The table below gives the band gaps of 12 crystals of space group Cm that contain sulfur, as calculated with PBE in CP2K. Unlike the other columns, the mean atomic mass requires no calculation, being fixed by the formula.

```
crystal        mean atomic mass (u)  band gap (eV)
CdHgS2                        94.28            0.2
Ag4GeCS6                      59.04            0.6
Ba4Cu2S3O3                    68.38            0.2
Cd2SeS                        83.96            0.7
Pb6TeSe3S2                   139.32            0.3
SrSiGe2S5                     46.81            0.9
ZnHgS2                        82.52            0.5
Zn2SeS                        60.45            1.5
Ag2As2Te2SeS3                 79.59            0.0
Hg2SeS                       128.05            0.0
Zn5Cd3Se3S5                   66.33            1.1
Li4SiGeS6                     26.74            2.3
```

A steady decline in the band gap is seen as one element moves down its group: Zn2SeS 1.5 eV, Cd2SeS 0.7 eV, Hg2SeS 0.0 eV. As a rule, the band gap and the mean atomic mass move in opposite directions in this table, although individual crystals may depart from this.

Compare Pb6TeSe3S2 and Ag2As2Te2SeS3: the band gap is larger for Pb6TeSe3S2 (0.3 eV against 0.0 eV), whereas the mean atomic mass of Pb6TeSe3S2 is higher (139.32 u against 79.59 u). This does not follow the tendency. Taking separately the 3 crystals that contain germanium, one obtains a mean band gap of 1.3 eV. The remaining crystals give 0.5 eV.